**Density, lattice parameter a and density of states near the Fermi level of crystals of space group F-43m that contain iridium from calculation**

We calculated the density, lattice parameter a and density of states near the Fermi level of 13 crystals of space group F-43m that contain iridium with PBEsol in VASP. The results are collected in the table.

| crystal | density (g/cm³) | a (Å) | DOS within 0.2 eV of the Fermi level (states/eV per atom) |
|---|---|---|---|
| SrCaScIrO6 | 6.1 | 7.929 | 0.5 |
| SmScIr4 | 15.6 | 7.439 | 2.1 |
| ScZrIr4 | 15.2 | 7.338 | 0.7 |
| ScHfIr4 | 16.8 | 7.322 | 0.7 |
| ZrTiIr4 | 15.6 | 7.279 | 1.1 |
| ScTiIr4 | 14.9 | 7.267 | 0.8 |
| HfTiIr4 | 17.3 | 7.263 | 1.0 |
| TiNbIr4 | 16.1 | 7.215 | 1.3 |
| TiAlIr4 | 14.9 | 7.211 | 0.8 |
| TiIr4Mo | 16.4 | 7.177 | 1.3 |
| CaHfZnIr | 10.8 | 6.641 | 0.6 |
| TiAlAgIr | 10.4 | 6.212 | 0.9 |
| TiAlIrW | 12.9 | 6.151 | 1.0 |

Among these crystals, the lattice parameter a is largest for SrCaScIrO6, at 7.929 Å, and smallest for TiAlIrW, at 6.151 Å. For these crystals, the density and the lattice parameter a appear unrelated. The lattice parameter a neither rises nor falls consistently down the group in the series ScTiIr4 7.267 Å, ScZrIr4 7.338 Å, ScHfIr4 7.322 Å. Crystals that contain aluminium, 3 in this table, reach a mean lattice parameter a of 6.525 Å. The remaining crystals have a mean of 7.287 Å.